The table below lists the density, minimum optical phonon frequency and maximum zone-centre phonon frequency without LO shift of 11 crystals that contain indium, all calculated with PBEsol+D3(BJ) in SIESTA 5.4.2.

| crystal | structure | density (g/cm³) | min. optical phonon at Γ (cm⁻¹) | max. phonon at Γ, no LO shift (cm⁻¹) |
|---|---|---|---|---|
| GaInP2 | P3m1 | 4.543 | 57 | 368.05 |
| GaInS2 | R3m | 4.588 | 57 | 338.51 |
| In3BP4 | P-43m | 4.732 | 66 | 579.68 |
| Al2InN3 | I-4m2 | 4.914 | 151 | 718.28 |
| AlInSbAs | P-4m2 | 5.002 | 39 | 346.11 |
| GaInSe2 | R3m | 5.562 | 45 | 275.54 |
| In2PBr | Pmn2_1 | 5.576 | 34 | 320.75 |
| In4Se3S | P3m1 | 5.583 | 25 | 274.93 |
| GaInSb2 | P3m1 | 5.731 | 28 | 218.34 |
| In3Sb2As | I-4m2 | 5.754 | 34 | 206.56 |
| InTe | P6_3/mmc | 5.939 | 16 | 216.37 |

Looking at the density, the extremes are InTe at 5.939 g/cm³ and GaInP2 at 4.543 g/cm³. As a rough rule in this table, the density is lower for crystals whose maximum zone-centre phonon frequency without LO shift is higher, although not every pair follows it. The trend breaks for Al2InN3 relative to GaInP2, where a higher maximum zone-centre phonon frequency without LO shift (718.28 cm⁻¹ rather than 368.05 cm⁻¹) comes with a density that is higher, namely 4.914 g/cm³ rather than 4.543 g/cm³.